# Table of effective electron mass and effective hole mass for crystals that contain lithium

Calculated values of effective electron mass and effective hole mass are given for 12 crystals that contain lithium. All calculations were carried out in SIESTA at the WC level.

| crystal | structure | electron mass (mₑ) | hole mass (mₑ) |
|---|---|---|---|
| NaLiNb2O6 | R3 | 1.27 | 2.526 |
| Li2PtCl6 | Fm-3m | 0.50 | 2.067 |
| Li2TaNbO6 | R-3 | 0.59 | 1.721 |
| K2LiLuCl6 | R-3m | 0.82 | 1.614 |
| Li2HgSiSe4 | I-42m | 0.16 | 1.259 |
| BaLi2O2 | I4_1/amd | 0.41 | 1.066 |
| Na5LiS6 | Amm2 | 0.33 | 0.938 |
| NaLiS2 | P6_3/mmc | 0.38 | 0.729 |
| Li8SeS3 | Pm-3m | 0.36 | 0.674 |
| Li8Se3S | Pm-3m | 0.37 | 0.605 |
| LiBeAs | P4/nmm | 0.29 | 0.281 |
| KLiCu2Te2 | P-3m1 | 0.13 | 0.249 |

The effective electron masses roughly follow the effective hole masses, with the larger effective electron masses found mostly among the crystals of larger effective hole mass. A counterexample is Li2HgSiSe4, whose effective hole mass (1.259 mₑ) is larger than that of Li8Se3S (0.605 mₑ) but whose effective electron mass (0.16 mₑ) is smaller than the value for Li8Se3S (0.37 mₑ). Separating the 3 crystals that contain oxygen from the others gives mean effective hole masses of 1.771 mₑ and 0.935 mₑ, respectively. Of the crystals listed, NaLiNb2O6 has the largest effective hole mass, 2.526 mₑ, and KLiCu2Te2 has the smallest effective hole mass, 0.249 mₑ.